Crystals that contain zinc and their calculated density, band gap and shear modulus

The following table summarises the density, band gap and shear modulus of 14 crystals that contain zinc, each calculated with PBE+D3(BJ) as implemented in SIESTA 5.4.2. Whether all of these crystals can be made is not something these calculations show, and some exist only on paper.

```
crystal          structure  density (g/cm³)  band gap (eV)  shear modulus (GPa)
MgZnCdHgTe4            I-4             5.74           0.90                10.46
MgZnHg2Te4             I-4             6.26           0.64                12.02
ZnHgTeSe              P3m1             6.70           0.00                13.58
Zn3Hg3Te2Se3S         P31m             6.65           0.17                16.13
ZnHgS2                P3m1             6.01           0.59                17.70
ZnCdHgS3              P3m1             5.51           0.70                18.09
MgZn3Te2S2            P3m1             4.46           0.62                19.49
ZnTe           zinc blende             5.52           1.32                22.63
CdZnS2                P3m1             4.47           1.57                23.25
Zn3CdO4              P-43m             5.98           0.48                30.14
ZnSe                P6_222             5.92           0.92                40.22
MgZnO2                P3m1             4.17           1.89                41.25
MgZnO2                R-3m             5.23           2.61                84.92
ZnSiN2                R-3m             5.85           2.43               148.99
```

Of all entries, ZnSiN2 shows the highest shear modulus, at 148.99 GPa, while MgZnCdHgTe4 shows the lowest shear modulus, at 10.46 GPa. Looking down the table, one sees that the shear modulus mostly follows the band gap: crystals with a larger band gap usually have a higher shear modulus. The trend does not hold for MgZnCdHgTe4 and Zn3CdO4. Although MgZnCdHgTe4 has the larger band gap of the two (0.90 eV against 0.48 eV), its shear modulus is lower than that of Zn3CdO4 (10.46 GPa against 30.14 GPa). If the table is split into the 6 crystals that contain mercury and the others, the mean shear modulus is 14.66 GPa for the first group and 51.36 GPa for the second.